Band gaps for a set of crystals that contain lead

Calculations with PBEsol in SIESTA were carried out for 10 crystals that contain lead. The table gives the resulting band gaps. The geometries were not relaxed in these calculations but taken from an earlier relaxation with r2SCAN. The mean atomic mass listed in the table is not a calculated result. It follows directly from the chemical formula.

| crystal | mean atomic mass (u) | band gap (eV) |
|---|---|---|
| CaPb2 (Pnma) | 151.5 | 0.0 |
| BaPb2 (Pnma) | 183.9 | 0.0 |
| ZnPbO2 (P2_1/m) | 76.1 | 1.8 |
| Ti2SnPbO6 (P4mm) | 51.8 | 0.9 |
| Si2GePbO8 (C2) | 38.7 | 1.9 |
| HfNbPb2O6 (P4/mmm) | 78.2 | 0.0 |
| Zn2SnPbSb2As2 (P1) | 106.3 | 0.0 |
| ZrIn2PbO6 (R32) | 62.4 | 1.7 |
| PbZrO3 (Amm2) | 69.3 | 2.6 |
| Pb4SeS3 (Pmmm) | 125.5 | 0.3 |

The mean atomic mass and the band gap tend to move in opposite directions: where the mean atomic mass is higher, the band gap is mostly smaller. Comparing ZnPbO2 with Ti2SnPbO6 gives a counterexample. The mean atomic mass is higher for ZnPbO2 (76.1 u against 51.8 u), while the band gap is larger (1.8 eV against 0.9 eV).